Fermi velocity and density of states near the Fermi level of crystals of space group P3m1: calculated values

This table holds calculated Fermi velocity and density of states near the Fermi level for 11 crystals of space group P3m1. The calculations used PBEsol and were run in Quantum ESPRESSO. I did not calculate the mean atomic mass. It comes directly from the chemical formula. Whether each of these crystals can actually be made is not something these calculations show, and some exist only on paper.

\begin{tabular}{lrrr}
\hline
crystal & mean Fermi velocity (×10⁵ m/s) & DOS within 0.2 eV of the Fermi level (states/eV per atom) & mean atomic mass (u) \\
\hline
InCuSeS & 2.7 & 0.18 & 72.35 \\
GaSbPN & 11.5 & 0.27 & 59.12 \\
ZnPbPN & 3.6 & 0.35 & 79.39 \\
NiTeSe & 5.5 & 0.48 & 88.42 \\
ZnCdNiSn & 7.6 & 0.52 & 88.80 \\
TiAlN2 & 1.9 & 0.57 & 25.72 \\
Mn2AsCl & 1.9 & 0.84 & 55.06 \\
CoPdPt & 3.9 & 1.03 & 120.14 \\
CoNiCu & 3.1 & 1.04 & 60.39 \\
NiCuRh & 3.1 & 1.13 & 75.05 \\
MnFeCoNi & 2.6 & 1.23 & 57.10 \\
\hline
\end{tabular}

Crystals with a higher Fermi velocity mostly have a higher mean atomic mass as well. The tendency does not hold for GaSbPN and ZnPbPN. With 11.5 ×10⁵ m/s against 3.6 ×10⁵ m/s, GaSbPN has the higher Fermi velocity, but its mean atomic mass, 59.12 u, is lower than that of ZnPbPN, 79.39 u.